This entry collects Young's modulus, bulk modulus and volume per atom for 14 crystals of space group Pmmm. None of the values is measured: I calculated all of them in UPET with PET-OMAD-S. These calculations say nothing about whether each crystal can be made. Some of them exist only on paper.

| crystal | Young's modulus (GPa) | bulk modulus (GPa) | volume per atom (Å³) |
|---|---|---|---|
| CaZn2SbN | 107.4 | 74.2 | 17.385 |
| Ti2Nb2PdSi3 | 162.8 | 163.8 | 14.778 |
| Pt10Si2SnPb | 161.2 | 202.9 | 15.942 |
| Ti7TaSi8 | 135.0 | 136.5 | 14.338 |
| HfWO4 | 190.7 | 244.2 | 11.789 |
| Ca6As2Br3Cl3 | 62.3 | 39.2 | 27.520 |
| Ge4Se3S | 83.5 | 63.2 | 20.888 |
| TiTaCu2 | 140.6 | 149.3 | 14.063 |
| Pb4Se3S | 59.2 | 48.8 | 27.767 |
| Ta4Si3Ge | 182.0 | 181.0 | 15.662 |
| Ti2SiGe | 102.7 | 127.7 | 14.817 |
| GaIn3Te4 | 48.2 | 46.8 | 27.956 |
| Ti2AlCu | 106.3 | 113.9 | 14.684 |
| ZrTeO4F2 | 153.6 | 114.2 | 16.675 |

I find the largest volume per atom for GaIn3Te4 and the smallest for HfWO4, at 27.956 Å³ and 11.789 Å³ respectively. I see a general tendency for the bulk modulus to be lower in crystals whose volume per atom is larger. Compare Pt10Si2SnPb and Ti7TaSi8. Although the volume per atom of Pt10Si2SnPb (15.942 Å³) is larger than that of Ti7TaSi8 (14.338 Å³), the bulk modulus of Pt10Si2SnPb (202.9 GPa) is higher than that of Ti7TaSi8 (136.5 GPa). I compared the 5 crystals that contain titanium with the remainder. Their mean volume per atom is 14.536 Å³, that of the others 20.176 Å³.